Calculated change in volume per atom and distance to the site's neighbours for point defects in crystals that contain sulfur

We ran PET-OMat-S+D3(BJ) calculations in UPET for 13 point defects in crystals that contain sulfur. The table shows the resulting change in volume per atom and distance to the site's neighbours.

| crystal | crystal structure | defect | change in volume (%) | mean distance to neighbours (Å) |
|---|---|---|---|---|
| Mo2SeS3 | Cm | 12.5% Ta | 0.6 | 2.47 |
| Mo4TeS7 | Pm | 25% Fe | -2.9 | 2.38 |
| Ga8Se5S3 | P3m1 | Zn-doped, cell of 48 atoms | -0.4 | 2.44 |
| Zr2SeS3 | P3m1 | 8.33% As | -0.3 | 2.67 |
| Sn3Se4S2 | P3m1 | 25% Cl | 1.1 | 2.86 |
| WMoSe2S2 | P-6m2 | V-doped, cell of 24 atoms | -0.6 | 2.48 |
| W2Se3S | Pmn2_1 | 16.7% Sb | 2.7 | 2.78 |
| LiGaS2 | R3m | 7.14% Br | 2.8 | 2.69 |
| WMoS4 | P-6m2 | Nb-doped, +2% biaxial strain in the (0001) plane, cell of 24 atoms | -0.5 | 2.45 |
| WS2 | P6_3/mmc | Sb-doped, +2.4% biaxial strain in the (0001) plane, cell of 24 atoms | 1.6 | 2.75 |
| W2SeS3 | P3m1 | 12.5% V | -1.0 | 2.36 |
| ZrHfSnS6 | P3m1 | Bi-doped, cell of 36 atoms | 2.3 | 3.00 |
| GeS2 | Ibam | In-doped, −2.4% biaxial strain in the (001) plane, cell of 36 atoms | 1.5 | 2.48 |

In this table, distance to the site's neighbours and change in volume per atom tend to rise together. The tendency does not hold for Sn3Se4S2 with 25% Cl compared with LiGaS2 with 7.14% Br. Sn3Se4S2 with 25% Cl has the larger distance to the site's neighbours, 2.86 Å against 2.69 Å. Its change in volume per atom of 1.1 % is still smaller than the 2.8 % of LiGaS2 with 7.14% Br. Averaged over the 4 crystals that contain molybdenum, the change in volume per atom is -0.8 %. For the rest it is 1.1 %. Zr2SeS3 with 8.33% As has a distance to the site's neighbours of 2.67 Å and LiGaS2 with 7.14% Br one of 2.69 Å. Their change in volume per atom values, -0.3 % and 2.8 %, lie well apart.